This table contains 8 crystals of three elements and their minimum optical phonon frequency, mean nearest-neighbour distance, bulk modulus and elastic constant C44, each calculated with PET-MAD-S 1.6 in UPET 0.3.1.

| crystal | min. optical phonon at Γ (cm⁻¹) | mean nearest-neighbour distance (Å) | bulk modulus (GPa) | C44 (GPa) |
|---|---|---|---|---|
| Ta3WC4 (R-3m) | 31.8 | 2.21 | 278 | 214 |
| Hf5GeN8 (R-3m) | 73.5 | 2.08 | 221 | 70 |
| HfCuN2 (P3m1) | 103.7 | 1.99 | 209 | 33 |
| SnPbO3 (cubic perovskite) | -112.3 | 2.21 | 166 | 81 |
| Ge5Sn4C (R3m) | 29.1 | 2.43 | 55 | 22 |
| CaGa2Sb2 (R-3m) | 59.3 | 2.71 | 46 | 28 |
| Ge3SnSe8 (P-4) | 41.9 | 2.39 | 19 | 21 |
| Cs5ICl4 (P4/mmm) | -32.1 | 3.53 | 11 | 5 |

Cs5ICl4 shows the largest mean nearest-neighbour distance, 3.53 Å, while HfCuN2 shows the smallest mean nearest-neighbour distance, 1.99 Å. The mean nearest-neighbour distance is mostly smaller where the bulk modulus is higher, though not in every case. Ta3WC4 and HfCuN2 run against this tendency: Ta3WC4 has the higher bulk modulus (278 GPa against 209 GPa), yet its mean nearest-neighbour distance is larger (2.21 Å against 1.99 Å). Negative entries in the phonon frequency table denote imaginary frequencies. Where they occur, the structure is not stable in the given form.